The table below lists the density, minimum optical phonon frequency and bulk modulus of 9 elemental crystals. All values were calculated with LDA in VASP.

| crystal | density (g/cm³) | min. optical phonon at Γ (cm⁻¹) | bulk modulus (GPa) |
|---|---|---|---|
| Pb (hcp) | 11.80 | 27.5 | 53.4 |
| Pd (P6_3/mmc) | 12.43 | 56.3 | 226.5 |
| Ge (I4_1/amd) | 6.63 | 73.4 | 83.8 |
| Te (P3_121) | 6.75 | 79.2 | 41.5 |
| Te (P3_221) | 6.74 | 80.1 | 41.0 |
| Y (hcp) | 4.94 | 86.1 | 44.1 |
| Se (P3_221) | 5.70 | 135.2 | 38.9 |
| Se (P3_121) | 5.69 | 135.4 | 39.0 |
| Ru (hcp) | 12.79 | 198.9 | 372.7 |

Among these crystals, Ru reaches the highest bulk modulus. The crystal with the lowest bulk modulus is Se (P3_221). The density broadly follows the bulk modulus. Ge and Te (P3_121) form an exception. The bulk modulus of Ge (83.8 GPa) is higher than that of Te (P3_121) (41.5 GPa). Even so, the density of Ge (6.63 g/cm³) is lower than that of Te (P3_121) (6.75 g/cm³).